Values of effective hole mass and minimum direct gap for 9 crystals of three elements. They were calculated in Quantum ESPRESSO 7.5 with LDA. The crystal structures come from an earlier relaxation with PBEsol. The column for mean atomic mass is not computed. It is taken from the chemical formula.

| crystal | hole mass (mₑ) | minimum direct gap (eV) | mean atomic mass (u) |
|---|---|---|---|
| ScBO3 (R-3c) | 1.63 | 4.178 | 21 |
| SrCN2 (R-3m) | 0.86 | 3.949 | 32 |
| YNbO4 (P2/c) | 1.71 | 3.706 | 41 |
| B2CS (R3m) | 0.41 | 2.789 | 16 |
| La2I3Br3 (P-6) | 0.67 | 2.579 | 112 |
| HfTiO4 (I-4m2) | 2.48 | 2.487 | 48 |
| La2SeO2 (P-3m1) | 0.94 | 2.416 | 78 |
| YGaN2 (P-4m2) | 1.37 | 1.757 | 47 |
| Ba2IN (R-3m) | 1.41 | 0.983 | 104 |

Effective hole mass ranges from 0.41 mₑ for B2CS to 2.48 mₑ for HfTiO4. The effective hole mass does not follow the mean atomic mass in any clear way in these data. The 4 crystals that contain oxygen have a mean effective hole mass of 1.69 mₑ. The others have a mean effective hole mass of 0.94 mₑ.